MACE-MPA-0 calculations in MACE supply the estimated Vickers hardness and bulk modulus for the 14 crystals that contain arsenic of this table.

```
crystal        structure  estimated Vickers hardness (GPa)  bulk modulus (GPa)
Al3InSb3As           R3m                                 4               51.19
AlGa2Sb2As          P3m1                                 4               53.37
Al2In6SbAs7         Amm2                                 3               54.09
In4As3P               Pm                                 4               56.07
In2AsP             P-4m2                                 4               60.94
AlGa2As3              Cc                                 5               72.06
AlGa5As5P           P3m1                                 5               72.98
Al3SbAsP            Imm2                                 5               73.56
Al2Ga4As5P          P3m1                                 5               76.45
Al8AsP7               R3                                 6               80.89
InB2As2P            P3m1                                 4               81.24
Al4Ga3As3P4          R3m                                 6               84.94
Al4As3P            I-42m                                 6               88.60
BAs          zinc blende                                12              173.06
```

The highest bulk modulus is found for BAs and the lowest for Al3InSb3As, with 173.06 GPa and 51.19 GPa. As a rule, the estimated Vickers hardness is higher where the bulk modulus is higher, with some exceptions.

Compared with AlGa2As3, InB2As2P has the higher bulk modulus (81.24 GPa against 72.06 GPa) and still the lower estimated Vickers hardness (4 GPa against 5 GPa). A mean bulk modulus of 58.05 GPa holds for the 4 crystals that contain antimony, and one of 84.72 GPa for the others.